This table gives calculated values of the formation energy and density for 11 crystals that contain bromine, obtained with PET-MAD-S 1.6 in UPET.

```
crystal    structure  formation energy (eV/atom)  density (g/cm³)
Na2Br3          R-3c                       -1.33            3.367
Ca5Br8Cl2       P4/n                       -2.46            3.650
Ag4BrCl3       P-43m                       -0.57            4.614
Na4Br3Cl       Pm-3m                       -1.95            3.013
Au4Br3N3          C2                        0.85            8.688
KNa2SbBr6       P4/m                       -1.34            3.166
NaBBr4          Cmcm                       -1.09            3.161
KAgPdBr4        Pmmm                       -0.94            4.569
Ge4As2IBr         Cm                        0.03            5.376
Rb2IBr        P4/mmm                       -1.95            3.971
Pb2SbBr         P3m1                       -0.44            6.620
```

No crystal in the table exceeds the formation energy of Au4Br3N3, which is 0.85 eV/atom, and none falls below that of Ca5Br8Cl2, which is -2.46 eV/atom. In most of the table, where the density is higher, the formation energy is higher as well. Compare Rb2IBr (density 3.971 g/cm³, formation energy -1.95 eV/atom) with NaBBr4 (density 3.161 g/cm³, formation energy -1.09 eV/atom). The density is higher for Rb2IBr, but the formation energy is lower, contrary to the tendency. Likewise, Ca5Br8Cl2 has a higher density than KNa2SbBr6 (3.650 g/cm³ versus 3.166 g/cm³), while the formation energy of Ca5Br8Cl2 is lower (-2.46 eV/atom versus -1.34 eV/atom). Averaged over the 3 crystals that contain chlorine, the formation energy is -1.66 eV/atom, compared with -0.78 eV/atom for the rest.